# Crystals that contain oxygen, calculated band gap and density

The table lists band gap and density for 15 crystals that contain oxygen, calculated with LDA in VASP.

| crystal | structure | band gap (eV) | density (g/cm³) |
|---|---|---|---|
| Y2O3 | R-3c | 4.38 | 5.383 |
| BaO | NiAs type | 2.35 | 6.612 |
| InAuO | P4/mmm | 0.00 | 10.919 |
| SiGeSn2O8 | Immm | 1.70 | 6.362 |
| TiO2 | P6_222 | 3.38 | 2.285 |
| VO2 | fluorite | 0.00 | 5.460 |
| IrO2 | Pa-3 | 0.00 | 13.063 |
| ThO2 | fluorite | 4.39 | 10.357 |
| MgHf2ZnO6 | R3 | 4.58 | 8.147 |
| Hf3SnO8 | Pmm2 | 2.81 | 10.091 |
| Ba2TiPbO6 | Amm2 | 0.80 | 7.381 |
| ZrGeO4 | I4_1/a | 3.87 | 6.138 |
| LiHfTiBiO6 | R3 | 2.58 | 7.602 |
| MgZnCd2O4 | Amm2 | 0.39 | 5.850 |
| Ta2NbRuO8 | Cmmm | 0.00 | 8.395 |

Of all entries, IrO2 has the highest density, 13.063 g/cm³, and TiO2 the lowest density, 2.285 g/cm³. No clear relation between band gap and density shows in this table. With band gap at 4.38 eV for Y2O3 and 4.39 eV for ThO2, density still separates them: 5.383 g/cm³ and 10.357 g/cm³. Volumes from LDA are usually slightly too small, which makes densities slightly too high.